Crystals of space group P3m1, calculated elastic constant C11 and volume per atom

Values of elastic constant C11 and volume per atom for 15 crystals of space group P3m1 are given below. They were calculated with UPET 0.3.1 at the PET-MAD-S 1.6 level.

```
crystal       C11 (GPa)  volume per atom (Å³)
NbMo3C2N2         451.1                 10.49
Mo3Si5C8          375.2                 11.24
YScInN3           337.4                 12.81
HfTa2SiC4         316.5                 13.57
Si4SnPbC4         272.3                 14.83
Al4PN3            243.8                 12.40
ZrSi5Ge3C3        157.7                 14.68
Zn2TeS             96.1                 23.96
Al2In4Sb5P         80.3                 31.45
Zn2CdTe2Se         72.9                 28.58
Zn3Cd3Te4Se2       70.4                 29.68
Mg2Hg4Te3S3        67.7                 29.46
Mg3Zn3Te5Se        65.6                 30.02
Zn3Cd3Te5Se        65.4                 30.78
ZnCdHgTe3          65.4                 33.01
```

Where the elastic constant C11 is higher, the volume per atom is mostly smaller. Al2In4Sb5P and Mg2Hg4Te3S3 go against this tendency. Al2In4Sb5P has the higher elastic constant C11 of the two (80.3 GPa against 67.7 GPa). Yet its volume per atom is larger: 31.45 Å³ against 29.46 Å³. Another case is HfTa2SiC4 compared with Al4PN3. HfTa2SiC4 has the higher elastic constant C11 of the two, 316.5 GPa, while Al4PN3 has 243.8 GPa. However, the volume per atom of HfTa2SiC4 is 13.57 Å³, which is larger than the value for Al4PN3, 12.40 Å³. Splitting the table, the 7 crystals that contain tellurium average 29.36 Å³ in volume per atom. The others average 15.18 Å³. The largest volume per atom is found for ZnCdHgTe3, with 33.01 Å³. The smallest is found for NbMo3C2N2, with 10.49 Å³.